# Calculated density, effective electron mass, static permittivity and volume per atom for crystals of space group R-3m

We ran PBE+D3(BJ) calculations in the unnamed plane-wave code on 7 crystals of space group R-3m, and what you see in the table are the resulting density, effective electron mass, static permittivity and volume per atom.

| crystal | density (g/cm³) | electron mass (mₑ) | static relative permittivity | volume per atom (Å³) |
|---|---|---|---|---|
| CaCl2 | 2.253 | 0.94 | 6 | 27.3 |
| AlCuO2 | 5.094 | 0.68 | 10 | 10.0 |
| AlCuS2 | 3.536 | 0.39 | 10 | 18.2 |
| MgCl2 | 2.369 | 0.38 | 5 | 22.2 |
| CdCl2 | 4.034 | 0.38 | 7 | 25.2 |
| ZnCl2 | 3.528 | 0.37 | 9 | 21.4 |
| AlCuSe2 | 4.780 | 0.35 | 11 | 21.6 |

Among these crystals, AlCuSe2 has the highest static permittivity, 11, while MgCl2 has the lowest, 5. There's a tendency here. Where the density is higher, the static permittivity is usually higher as well. Not every crystal fits, though. AlCuO2 has a density of 5.094 g/cm³ against 4.780 g/cm³ for AlCuSe2, but its static permittivity, at 10, is lower than the 11 of AlCuSe2. The 4 crystals that contain chlorine have a mean static permittivity of 7, and the rest have one of 10.